### A comparison of density of states near the Fermi level and Fermi velocity across crystals that contain antimony

For 10 crystals that contain antimony, we collect here the density of states near the Fermi level and Fermi velocity as obtained from PBE calculations carried out in Elk. Note that the mean atomic mass is determined by the composition, not by the calculations.

| crystal | structure | DOS within 0.2 eV of the Fermi level (states/eV per atom) | mean Fermi velocity (×10⁵ m/s) | mean atomic mass (u) |
|---|---|---|---|---|
| GaSb | WC type | 0.49 | 11.0 | 96 |
| InSb | WC type | 0.53 | 10.6 | 118 |
| In2SbAs | C222 | 0.42 | 9.6 | 107 |
| In2SbP | C222 | 0.44 | 8.6 | 96 |
| LiPd2Sb | Heusler | 0.42 | 7.8 | 85 |
| CuAuSnSb | P3m1 | 0.44 | 7.7 | 125 |
| ScSb | rock salt | 0.18 | 6.5 | 83 |
| AlSbAs2 | P-4m2 | 0.34 | 5.0 | 75 |
| GaInSbP | P3m1 | 0.17 | 3.4 | 84 |
| Ba2SbI | P4/mmm | 0.16 | 2.8 | 131 |

Crystals with a higher Fermi velocity tend to have a higher density of states near the Fermi level as well. Not every pair follows this pattern. Although In2SbAs has a higher Fermi velocity than CuAuSnSb, 9.6 ×10⁵ m/s versus 7.7 ×10⁵ m/s, its density of states near the Fermi level of 0.42 states/eV per atom is lower than that of CuAuSnSb, which is 0.44 states/eV per atom. In terms of density of states near the Fermi level, the table spans from Ba2SbI, at 0.16 states/eV per atom, up to InSb, at 0.53 states/eV per atom.